**Results for crystals of two elements: Debye temperature, shear modulus and bulk modulus**

Here we report calculated Debye temperature, shear modulus and bulk modulus for 6 crystals of two elements. All values come from PBEsol+D3(BJ) calculations run in Quantum ESPRESSO 7.5.

| crystal | elastic Debye temperature (K) | shear modulus (GPa) | bulk modulus (GPa) |
|---|---|---|---|
| BN (zinc blende) | 1915.86 | 395.63 | 392.34 |
| AlN (zinc blende) | 915.11 | 119.56 | 208.26 |
| GaN (zinc blende) | 611.83 | 105.92 | 196.64 |
| InN (zinc blende) | 364.47 | 51.46 | 144.98 |
| AgBr (rock salt) | 153.13 | 11.47 | 60.97 |
| AgI (rock salt) | 167.02 | 16.41 | 55.90 |

Sorting the crystals by Debye temperature gives exactly the same order as sorting them by shear modulus, with no exceptions. The Debye temperature drops steadily along BN 1915.86 K, AlN 915.11 K, GaN 611.83 K, InN 364.47 K, as one element is replaced by the next one down its group.